Calculations with MACE-MPA-0+D3(BJ) in MACE 0.3.16 gave the mean nearest-neighbour distance, elastic constant C11 and density of the 16 crystals that contain indium listed here.

```
crystal         structure  mean nearest-neighbour distance (Å)  C11 (GPa)  density (g/cm³)
In4SeS3               R3m                               2.5658         79              4.7
In4I3Cl              P3m1                               3.0677         10              4.8
GaIn3Se2S2           P3m1                               2.5594         76              4.9
GaIn3Se2S2            R3m                               2.5579         76              4.9
In2SeS              P-3m1                               2.5965         74              4.9
GaIn3Se3S            P3m1                               2.5871         77              5.0
Ga3In5Se8            P3m1                               2.5950         74              5.2
In6SbAs5             P3m1                               2.6634         86              5.5
ScInO3               R-3c                               2.0714        251              5.5
In2TeSe            P6_3mc                               2.7520         50              5.5
GaInSb2              P3m1                               2.6995         77              5.6
Y2Sc2InN5            I4mm                               2.2791        372              5.8
InO                I4/mmm                               2.2105         98              5.8
ScAl2Ga2In3O12         R3                               1.9567        338              6.0
ScIn3O6                R3                               2.1137        274              6.3
InSbTe2Se             R3m                               2.9251         61              6.5
```

- Crystals with a higher elastic constant C11 tended to have a smaller mean nearest-neighbour distance.
- An exception was In6SbAs5: its elastic constant C11 of 86 GPa was higher than the 76 GPa of GaIn3Se2S2 (P3m1), yet its mean nearest-neighbour distance, 2.6634 Å, was larger than that of GaIn3Se2S2 (P3m1), 2.5594 Å.
- Y2Sc2InN5 showed the highest elastic constant C11 in the table (372 GPa), while the lowest elastic constant C11, 10 GPa, was found for In4I3Cl.